Density, band gap and effective electron mass in a set of crystals of space group I-4 that contain selenium

Here I report calculated density, band gap and effective electron mass for 11 crystals of space group I-4 that contain selenium. All values come from r2SCAN calculations carried out in VASP.

| crystal | density (g/cm³) | band gap (eV) | electron mass (mₑ) |
|---|---|---|---|
| Zn5Te4Se | 5.57 | 1.8 | 0.1 |
| In2CdSe4 | 5.31 | 1.4 | 0.1 |
| ZnIn2Se4 | 5.28 | 1.5 | 0.1 |
| ZnGa2Se4 | 5.11 | 2.0 | 0.2 |
| NaIn2AgSe4 | 4.80 | 1.1 | 0.1 |
| NaBeAgSnSe4 | 4.72 | 0.6 | 0.2 |
| ZnAlGaSe4 | 4.68 | 2.5 | 0.2 |
| CaGa2Se4 | 4.40 | 2.8 | 0.3 |
| CaMgInAgSe4 | 4.28 | 1.7 | 0.2 |
| AlPSe4 | 3.87 | 1.7 | 0.7 |
| Na2AlBSe4 | 3.63 | 3.4 | 0.2 |

Crystals with a higher density tend to have a smaller effective electron mass. An exception is found for CaGa2Se4 and Na2AlBSe4: the density of CaGa2Se4 is higher (4.40 g/cm³ against 3.63 g/cm³), yet its effective electron mass is larger (0.3 mₑ against 0.2 mₑ).

Among the crystals, 3 contain aluminium. Their mean density is 4.06 g/cm³, compared with 4.93 g/cm³ for the others. Of all entries, Zn5Te4Se has the highest density (5.57 g/cm³) and Na2AlBSe4 the lowest (3.63 g/cm³).

These calculations do not show whether all of these crystals can be made, and some of them exist only on paper.